**Crystals of space group P2/c: calculated volume per atom, transverse speed of sound and bulk modulus**

The values in the table were obtained from PET-OMAD-S calculations in UPET 0.3.1 and cover the volume per atom, transverse speed of sound and bulk modulus of 18 crystals of space group P2/c.

```json
[
  {"crystal": "SiGeSn2", "volume per atom (Å³)": 27.64, "transverse speed of sound (km/s)": 1.931, "bulk modulus (GPa)": 50.27},
  {"crystal": "YTaSe4", "volume per atom (Å³)": 24.18, "transverse speed of sound (km/s)": 1.853, "bulk modulus (GPa)": 64.60},
  {"crystal": "TaInO4", "volume per atom (Å³)": 12.09, "transverse speed of sound (km/s)": 2.883, "bulk modulus (GPa)": 175.42},
  {"crystal": "NbGaO4", "volume per atom (Å³)": 10.61, "transverse speed of sound (km/s)": 3.529, "bulk modulus (GPa)": 195.97},
  {"crystal": "TaNbSb4", "volume per atom (Å³)": 22.16, "transverse speed of sound (km/s)": 2.686, "bulk modulus (GPa)": 104.73},
  {"crystal": "NbInO4", "volume per atom (Å³)": 12.07, "transverse speed of sound (km/s)": 3.142, "bulk modulus (GPa)": 168.37},
  {"crystal": "Ta2Pd5Ir5", "volume per atom (Å³)": 14.67, "transverse speed of sound (km/s)": 2.724, "bulk modulus (GPa)": 255.65},
  {"crystal": "ScNbO4", "volume per atom (Å³)": 11.51, "transverse speed of sound (km/s)": 3.538, "bulk modulus (GPa)": 165.70},
  {"crystal": "YTaS4", "volume per atom (Å³)": 21.05, "transverse speed of sound (km/s)": 2.400, "bulk modulus (GPa)": 77.50},
  {"crystal": "NbAlO4", "volume per atom (Å³)": 10.03, "transverse speed of sound (km/s)": 4.012, "bulk modulus (GPa)": 204.61},
  {"crystal": "CsKPtC2", "volume per atom (Å³)": 25.66, "transverse speed of sound (km/s)": 1.875, "bulk modulus (GPa)": 39.66},
  {"crystal": "SrCaSi4", "volume per atom (Å³)": 21.01, "transverse speed of sound (km/s)": 3.426, "bulk modulus (GPa)": 58.55},
  {"crystal": "MgWSe4", "volume per atom (Å³)": 23.12, "transverse speed of sound (km/s)": 1.696, "bulk modulus (GPa)": 54.72},
  {"crystal": "YTaO4", "volume per atom (Å³)": 12.10, "transverse speed of sound (km/s)": 3.050, "bulk modulus (GPa)": 148.15},
  {"crystal": "MgWS4", "volume per atom (Å³)": 20.04, "transverse speed of sound (km/s)": 2.022, "bulk modulus (GPa)": 64.84},
  {"crystal": "ZnWO4", "volume per atom (Å³)": 10.94, "transverse speed of sound (km/s)": 2.511, "bulk modulus (GPa)": 153.22},
  {"crystal": "ZnWS4", "volume per atom (Å³)": 20.84, "transverse speed of sound (km/s)": 1.580, "bulk modulus (GPa)": 23.67},
  {"crystal": "ScTaO4", "volume per atom (Å³)": 11.55, "transverse speed of sound (km/s)": 3.199, "bulk modulus (GPa)": 175.65}
]
```

In this set, the volume per atom was largest for SiGeSn2, with 27.64 Å³, and smallest for NbAlO4, with 10.03 Å³. Across the table, the volume per atom was generally smaller for crystals whose bulk modulus was higher. Comparing Ta2Pd5Ir5 with ZnWO4 went against the tendency: the bulk modulus of Ta2Pd5Ir5 was higher (255.65 GPa against 153.22 GPa), yet its volume per atom was larger (14.67 Å³ against 10.94 Å³). Another exception was found for YTaSe4 and ZnWS4. Although the bulk modulus of YTaSe4 was higher (64.60 GPa, compared with 23.67 GPa for ZnWS4), its volume per atom of 24.18 Å³ was larger than the 20.84 Å³ of ZnWS4. A mean volume per atom of 11.36 Å³ was found for the 8 crystals that contain oxygen, and one of 22.04 Å³ for all others. The volume per atom increased step by step along NbAlO4 10.03 Å³, NbGaO4 10.61 Å³, NbInO4 12.07 Å³, where only one element changed, going down its group.